### The maximum atomic spin moment and volume per atom of crystals that contain strontium

For 6 crystals that contain strontium, we calculated the maximum atomic spin moment and volume per atom with PBE+U in VASP, and the results are listed in the table. Unlike the other columns, the mean atomic mass needs no calculation, since the formula alone fixes it.

| crystal | max. spin moment of an atom (μB) | mean atomic mass (u) | volume per atom (Å³) |
|---|---|---|---|
| SrGd2Tl2P4 (Pnnm) | 6.87 | 103.9 | 27.8 |
| SrVMn2O7 (Pmmn) | 2.88 | 32.8 | 14.5 |
| SrEuNb4O12 (Amm2) | 6.68 | 44.6 | 14.4 |
| SrV2As2O10 (Fdd2) | 1.09 | 33.3 | 13.0 |
| Sr2CrIrO6 (P4/mmm) | 2.79 | 51.5 | 12.4 |
| Sr2LuNi3O8 (P4/mmm) | 1.55 | 46.7 | 11.9 |

Of all the crystals listed, SrGd2Tl2P4 has the largest volume per atom (27.8 Å³) and Sr2LuNi3O8 the smallest (11.9 Å³). You will see that maximum atomic spin moment and volume per atom tend to rise together: where the maximum atomic spin moment is larger, the volume per atom is mostly larger as well. SrEuNb4O12 and SrVMn2O7 run against this: SrEuNb4O12 has the larger maximum atomic spin moment (6.68 μB against 2.88 μB), yet its volume per atom is smaller (14.4 Å³ against 14.5 Å³).

Calculations of this kind do not show whether all of these crystals can be made. Some of them exist only on paper.